Using LDA as implemented in PySCF 2.15.1, we computed the electron affinity, ionisation energy and band gap of 11 films that contain sulfur, and the table shows them side by side. All geometries had first been relaxed with r2SCAN, a different method from the one used here.

```
crystal           crystal structure    film  electron affinity (eV)  ionisation energy (eV)  band gap (eV)
HfSnS4(110)                    Imma   5.1 Å                    5.15                    6.13           0.97
Cd3SeS2(110)                 Cmc2_1  18.8 Å                    4.88                    5.99           1.11
Ag2S(100)                  P4_32_12   8.9 Å                    4.86                    5.70           0.84
Cd2SeS(100)                  P4/nmm   8.0 Å                    4.94                    5.56           0.62
KInS2(11-20)                   R-3m   7.8 Å                    3.07                    5.27           2.21
Pb7SeS6(110)                   C2/m   8.3 Å                    3.94                    5.01           1.07
In4CdSb4S(11-20)                R3m   6.8 Å                    4.48                    4.96           0.48
Pb3Se2S(001)                   Immm  12.8 Å                    4.09                    4.92           0.83
Pb2SeS(100)                  P4/nmm   8.5 Å                    3.79                    4.82           1.03
KBiS2(11-20)                   R-3m  10.2 Å                    3.42                    4.46           1.04
K4HfCS6(010)                   Imm2   5.7 Å                    2.15                    4.03           1.89
```

Across the table, ionisation energies run from 4.03 eV for K4HfCS6(010) to 6.13 eV for HfSnS4(110). Crystals with a larger electron affinity tend to have a higher ionisation energy as well. One pair that goes against it is Pb3Se2S(001) and KInS2(11-20). Although Pb3Se2S(001) has the larger electron affinity, 4.09 eV compared with 3.07 eV, its ionisation energy of 4.92 eV is lower than the 5.27 eV of KInS2(11-20). A mean ionisation energy of 4.59 eV for the 3 crystals that contain potassium stands against 5.39 eV for all the others.